Table of elastic constant C12 and Grüneisen parameter for crystals of two elements

The table below lists the elastic constant C12 and Grüneisen parameter of 8 crystals of two elements, calculated with PET-OMAD-S in UPET.

| crystal | C12 (GPa) | Grüneisen parameter at 300 K |
|---|---|---|
| GaRh (CsCl type) | 161.38 | 2.5 |
| AlNi (CsCl type) | 139.63 | 2.1 |
| NiGe2 (fluorite) | 82.02 | 2.0 |
| TiO (NiAs type) | 129.09 | 1.9 |
| CuRu (P4/mmm) | 269.55 | 1.7 |
| Ca2Si (antifluorite) | 21.41 | 1.6 |
| LiMg (CsCl type) | 21.09 | 1.3 |
| BeSe (zinc blende) | 51.63 | 0.8 |

A larger Grüneisen parameter tends to come with a higher elastic constant C12 in this table. It does not hold for AlNi and CuRu. Here the crystal with the larger Grüneisen parameter, AlNi (2.1 against 1.7), is also the one whose elastic constant C12 is lower (139.63 GPa against 269.55 GPa). Of all the crystals listed, CuRu comes out with the highest elastic constant C12 (269.55 GPa), while LiMg has the lowest (21.09 GPa).